Volume per atom and formation energy of crystals of three elements

The values of volume per atom and formation energy below were calculated, not measured. They cover 10 crystals of three elements and were obtained with PBEsol in GPAW 26.7.0. Unlike the other columns, the mean atomic mass follows from the formula and was not calculated.

| crystal | volume per atom (Å³) | mean atomic mass (u) | formation energy (eV/atom) |
|---|---|---|---|
| Cd3Te2Se (I-4m2) | 31.8 | 111.9 | −0.43 |
| SrGaAg2 (R-3m) | 23.7 | 93.3 | −0.27 |
| InSbS2 (P-6m2) | 25.0 | 75.2 | −0.06 |
| Ba3PdO4 (I4/mmm) | 17.9 | 72.8 | −2.06 |
| Ba2Cl3F (Pmc2_1) | 25.5 | 66.7 | −2.93 |
| Zr3MoC4 (C2/m) | 11.9 | 52.2 | −0.72 |
| TiMoSi2 (R-3m) | 15.6 | 50.0 | −0.18 |
| TiMo3N4 (P-3m1) | 9.7 | 49.0 | −0.89 |
| Zr5SiN8 (F-43m) | 12.5 | 42.6 | −1.46 |
| Na2SO4 (Cmcm) | 12.5 | 20.3 | −1.88 |

Of all entries, Cd3Te2Se has the largest volume per atom (31.8 Å³). TiMo3N4 has the smallest (9.7 Å³). As a tendency, a higher mean atomic mass goes with a larger volume per atom. One exception involves SrGaAg2 and Ba2Cl3F. Of the two, SrGaAg2 has the higher mean atomic mass, 93.3 u to 66.7 u. Its volume per atom, at 23.7 Å³, is smaller than the 25.5 Å³ of Ba2Cl3F. The 3 crystals that contain molybdenum have a mean volume per atom of 12.4 Å³. The others average 21.3 Å³.